**Calculated outward shift of the neighbours and gap between filled and empty levels of point defects in crystals that contain lead**

This table presents the outward shift of the neighbours and gap between filled and empty levels of 10 point defects in crystals that contain lead. The values were computed with PBE using Quantum ESPRESSO 7.5.

| crystal | crystal structure | defect | mean outward shift of neighbours (Å) | gap between filled and empty levels (eV) |
|---|---|---|---|---|
| ZrTi2Pb3O9 | Cmm2 | Zr-on-Ti antisite, cell of 30 atoms | 0.133 | 2.37 |
| CaPbTe2 | P4/mmm | Pb-on-Ca antisite, cell of 32 atoms | 0.042 | 1.02 |
| BaPbS2O8 | Pmc2_1 | S vacancy (site 2 of 2), cell of 23 atoms | −0.379 | 0.39 |
| Pb4Te2SeS | C2/m | Se-on-Pb antisite (next to 1 S, 2 Se and 3 Te), cell of 32 atoms | 0.017 | 0.22 |
| PbS | rock salt | S-on-Pb antisite, cell of 32 atoms | 0.030 | 0.00 |
| PbGeO3 | R3c | Ge vacancy, cell of 29 atoms | 0.220 | 0.00 |
| BaCa2PbO | P4/mmm | Ba vacancy, cell of 29 atoms | 0.019 | 0.00 |
| Pb4TeSeS2 | R3m | S vacancy (site 2 of 2), −2% biaxial strain in the (0001) plane, cell of 31 atoms | −0.040 | 0.00 |
| PbTiO3 | P4mm | Pb vacancy, +0.5% biaxial strain in the (001) plane, cell of 29 atoms | 0.103 | 0.00 |
| Au2Pb | cubic Laves | Au vacancy, cell of 23 atoms | −0.046 | 0.00 |

Among the crystals in the table, the Ge vacancy in PbGeO3 has the largest outward shift of the neighbours, at 0.220 Å, while the S vacancy in BaPbS2O8 has the smallest, at −0.379 Å. Knowing the outward shift of the neighbours of a crystal in the table gives little indication of its gap between filled and empty levels. For the 4 crystals that contain sulfur, the outward shift of the neighbours averages −0.093 Å. The other crystals have a mean value of 0.079 Å.